## Films with (110) faces: calculated surface energy and mean nearest-neighbour distance

The table lists 10 films with (110) faces with their surface energy and mean nearest-neighbour distance, calculated with MACE-MPA-0 in MACE 0.3.16.

```
crystal	crystal structure	film	surface energy (J/m²)	mean nearest-neighbour distance (Å)
Mo(110)	bcc	6.7 Å	2.830	2.71
NiRu3(110)	Cmc2_1	4.5 Å	2.709	2.48
MgSiN2(110)	I-42d	4.9 Å	2.197	1.77
Nb(110)	bcc	18.7 Å	2.054	2.87
Ti2CN(110)	P4/mmm	12.9 Å	1.944	2.09
NiPtRu2(110)	Pmmm	6.5 Å	1.922	2.54
ZrNi(110)	Cmcm	6.3 Å	1.873	2.59
NiCu2(110)	C2/m	4.9 Å	1.722	2.44
MgCdAg2(110)	Heusler	4.7 Å	0.683	2.90
PdSe2(110)	Pa-3	6.7 Å	0.493	2.43
```

No clear link between surface energy and mean nearest-neighbour distance can be seen in these values. The mean nearest-neighbour distance ranges from 1.77 Å for MgSiN2(110) to 2.90 Å for MgCdAg2(110).